For 7 crystals of four elements we calculated the net spin moment per atom and degree of spin polarisation near the Fermi level with PBEsol in GPAW 26.7.0 with local orbitals, and the results are gathered in the table below. These calculations start from structures that had already been relaxed with PBE. The mean atomic mass in the table was not calculated but simply worked out from each formula. These results say nothing about whether every crystal listed here can be synthesised, and some are known only from calculations.

| crystal | net moment per atom (μB) | mean atomic mass (u) | degree of spin polarisation (%) |
|---|---|---|---|
| K2FeCoSe4 (C2) | 0.1 | 63.61 | 88 |
| CoGe2TeO6 (Fm-3m) | 0.3 | 42.78 | 97 |
| CoPb2TeO6 (Fm-3m) | 0.3 | 69.69 | 98 |
| Cd2CoTeO6 (Fm-3m) | 0.3 | 50.73 | 91 |
| TaFePb2O6 (Pmm2) | 0.4 | 74.72 | 56 |
| MnCoPI (P3m1) | 1.1 | 67.94 | 14 |
| MnZnPI (P3m1) | 1.2 | 69.55 | 29 |

The degree of spin polarisation near the Fermi level and the net spin moment per atom broadly move in opposite directions here, with a higher degree of spin polarisation near the Fermi level typically paired with a smaller net spin moment per atom. The tendency does not hold for CoGe2TeO6 and K2FeCoSe4. Although the degree of spin polarisation near the Fermi level of CoGe2TeO6 is higher (97 % against 88 %), its net spin moment per atom is larger than that of K2FeCoSe4 (0.3 μB against 0.1 μB). Looking at the degree of spin polarisation near the Fermi level, the values span from 14 % for MnCoPI to 98 % for CoPb2TeO6. For the 3 crystals that contain tellurium, the degree of spin polarisation near the Fermi level averages 95 %, whereas the other crystals come to 47 % on average.